Maximum zone-centre phonon frequency without LO shift, minimum optical phonon frequency, volume per atom and band gap in a set of crystals of space group R32

All of the numbers in the following table come from calculations with PBEsol, run in VASP 6.6.1. They give the maximum zone-centre phonon frequency without LO shift, minimum optical phonon frequency, volume per atom and band gap of 8 crystals of space group R32.

| crystal | max. phonon at Γ, no LO shift (cm⁻¹) | min. optical phonon at Γ (cm⁻¹) | volume per atom (Å³) | band gap (eV) |
|---|---|---|---|---|
| BaAl2B2O7 | 1275.8 | 30.53 | 14.836 | 4.721 |
| Sc5AlN6 | 659.9 | 54.63 | 12.651 | 0.551 |
| CdSnO3 | 612.4 | 80.08 | 12.965 | 0.442 |
| V3S2 | 457.9 | 175.84 | 13.839 | 0.000 |
| LaYAl2S6 | 393.7 | -106.69 | 19.469 | 1.343 |
| Mg3S2 | 283.3 | 44.24 | 20.596 | 0.000 |
| W5Mo3 | 281.8 | 107.09 | 15.843 | 0.000 |
| PtRu5 | 252.3 | 140.45 | 13.565 | 0.000 |

The mean band gap is 2.205 eV for the 3 crystals that contain aluminium and 0.088 eV for the crystals that remain. As a rule of thumb for this table, a higher minimum optical phonon frequency mostly comes with a smaller band gap, even if not every pair of crystals follows it. We should not expect the rule to hold for every pair. For CdSnO3 and Mg3S2, the minimum optical phonon frequency values are 80.08 cm⁻¹ and 44.24 cm⁻¹, so CdSnO3 has the higher one, but the band gap values are 0.442 eV and 0.000 eV, and the band gap of CdSnO3 is larger.

Before moving on, check the sign of every phonon frequency in the table. A negative entry is the usual way of writing an imaginary frequency, and such a frequency means the structure is not stable in this form.